## Maximum shift of a host atom and outward shift of the neighbours of point defects in crystals that contain scandium

The table below lists the maximum shift of a host atom and outward shift of the neighbours of 12 point defects in crystals that contain scandium, all calculated with r2SCAN in the unnamed plane-wave code.

```
crystal    crystal structure                                             defect  max. shift of a host atom (Å)  mean outward shift of neighbours (Å)
ScZn3GaO6                R3m  Ga-on-Zn antisite (site 3 of 3), cell of 33 atoms                           0.11                                 −0.10
Sc2SeO2               I4/mmm                       Se vacancy, cell of 44 atoms                           0.51                                 −0.09
ScGaCu2O4              P-3m1                Ga-on-Sc antisite, cell of 32 atoms                           0.08                                 −0.08
ScNi2            cubic Laves                Ni-on-Sc antisite, cell of 24 atoms                           0.26                                 −0.06
MgSc               CsCl type                Mg-on-Sc antisite, cell of 32 atoms                           0.02                                 −0.01
Lu3ScS4                Pm-3m                       Sc vacancy, cell of 31 atoms                           0.02                                  0.02
Sc3AuRu2              P4/mmm                Au-on-Ru antisite, cell of 24 atoms                           0.07                                  0.06
Ba2ScTaO6             P4/mmm         O vacancy (next to 2 Sc), cell of 29 atoms                           0.16                                  0.09
Sc5GaN6                P-3m1         Sc vacancy (site 3 of 3), cell of 47 atoms                           0.12                                  0.12
ScAl2InN4               P3m1  Sc-on-Al antisite (site 2 of 2), cell of 32 atoms                           0.14                                  0.12
ScInN2                  R-3m                       In vacancy, cell of 27 atoms                           0.13                                  0.13
Y2Sc3N5                 R-3m                        Y vacancy, cell of 39 atoms                           0.15                                  0.14
```

Of all entries, the Y vacancy in Y2Sc3N5 shows the largest outward shift of the neighbours (0.14 Å). At the other end stands the Ga-on-Zn antisite in ScZn3GaO6, with −0.10 Å. In this set of crystals, the outward shift of the neighbours shows no clear dependence on the maximum shift of a host atom. Averaged over the 4 crystals that contain nitrogen, the outward shift of the neighbours is 0.13 Å. The remaining crystals average −0.02 Å.